## Computed band gap, ionisation energy and electron affinity of selected single layers

Using HSE06 in VASP 6.6.1, I worked out the band gap, ionisation energy and electron affinity for 12 single layers, and these calculated values make up the table below. Prior to the calculations reported here, each structure was relaxed with LDA.

\begin{tabular}{lrrr}
\hline
crystal & band gap (eV) & ionisation energy (eV) & electron affinity (eV) \\
\hline
ScInSe3 & 0.7 & 6.66 & 5.93 \\
TaVPbS6 & 1.1 & 6.43 & 5.37 \\
Zr2PtSe6 & 1.2 & 5.63 & 4.41 \\
Bi2Se3 & 1.5 & 6.28 & 4.81 \\
Bi2Te3 & 1.5 & 5.67 & 4.18 \\
Bi2TeSe2 & 1.7 & 6.26 & 4.54 \\
WMoTe4 & 1.7 & 5.11 & 3.38 \\
MoSe2 & 2.2 & 5.72 & 3.50 \\
PbS & 2.3 & 4.68 & 2.38 \\
MoSeS & 2.3 & 5.96 & 3.65 \\
CrClO & 3.4 & 7.40 & 3.98 \\
PbO & 3.7 & 5.38 & 1.71 \\
\hline
\end{tabular}

The data suggest that the band gap tends to decrease as the electron affinity increases, even if not every crystal follows this. CrClO and WMoTe4 are a case where the tendency fails, since CrClO has the larger electron affinity (3.98 eV compared with 3.38 eV) but a band gap that is larger (3.4 eV compared with 1.7 eV). Looking at the electron affinity, the two ends of the range are ScInSe3 at 5.93 eV and PbO at 1.71 eV. The 3 crystals that contain lead have a mean electron affinity of 3.15 eV, whereas the others have a mean of 4.26 eV.